### A table of maximum shift of a host atom and outward shift of the neighbours for point defects in crystals that contain sulfur

Below are the maximum shift of a host atom and outward shift of the neighbours of 10 point defects in crystals that contain sulfur. All values were calculated with SevenNet-l3i5+D3(BJ) in SevenNet 0.13.0.

| crystal | crystal structure | defect | max. shift of a host atom (Å) | mean outward shift of neighbours (Å) |
|---|---|---|---|---|
| WMoTeS3 | P3m1 | Te vacancy (next to 3 Mo), cell of 35 atoms | 0.0 | 0.02 |
| ZrHf2S6 | R-3 | Hf-on-Zr antisite, cell of 36 atoms | 0.0 | -0.02 |
| ZrSeS | P3m1 | S-on-Se antisite, cell of 27 atoms | 0.0 | -0.03 |
| W2Mo2Se7S | P3m1 | S-on-Se antisite (site 2 of 7), cell of 36 atoms | 0.0 | -0.03 |
| TiSnSeS3 | P3m1 | S vacancy (site 2 of 6), cell of 35 atoms | 0.8 | -0.04 |
| GeSeS | I2_12_12_1 | Ge-on-S antisite, cell of 36 atoms | 0.4 | -0.09 |
| Zr3Se4S2 | P-3m1 | Zr vacancy (next to 6 Se), cell of 35 atoms | 0.1 | -0.11 |
| GaInSeS | P-6m2 | Se vacancy, cell of 31 atoms | 0.2 | -0.19 |
| Sn3SeS5 | P3m1 | Sn vacancy (site 1 of 3), cell of 35 atoms | 1.1 | -0.28 |
| In6Se5S | Cm | In vacancy (site 2 of 6), cell of 35 atoms | 1.4 | -0.79 |

- Crystals with a larger outward shift of the neighbours mostly have a smaller maximum shift of a host atom.
- The S vacancy in TiSnSeS3 goes against this tendency: its outward shift of the neighbours is larger than that of the Zr vacancy in Zr3Se4S2 (-0.04 Å against -0.11 Å), yet its maximum shift of a host atom is larger (0.8 Å against 0.1 Å).
- Taking the 3 crystals that contain zirconium separately, their mean maximum shift of a host atom is 0.0 Å, compared with 0.6 Å for the remaining crystals.